This table lists the volume per atom and shear modulus of 9 crystals with the rock-salt structure. All values were calculated with PET-MAD-S 1.6 in UPET.

```
crystal  volume per atom (Å³)  shear modulus (GPa)
LuN                      13.1                  151
VN                        8.6                  109
TiSi                     16.2                   40
GeS                      19.9                   36
YSb                      29.8                   36
SnS                      24.7                   28
PbS                      26.8                   28
CdTe                     28.2                   26
AlSb                     23.5                   22
```

Of the crystals listed, YSb has the largest volume per atom (29.8 Å³) and VN the smallest (8.6 Å³). As a rule, the shear modulus is lower where the volume per atom is larger. This is a tendency, not a strict law. YSb and AlSb go against this tendency. YSb has the larger volume per atom of the two (29.8 Å³ against 23.5 Å³), yet its shear modulus (36 GPa) is higher than that of AlSb (22 GPa). Moving one element down a group of the periodic table while keeping the rest fixed gives GeS 19.9 Å³, SnS 24.7 Å³, PbS 26.8 Å³. The volume per atom grows at every step.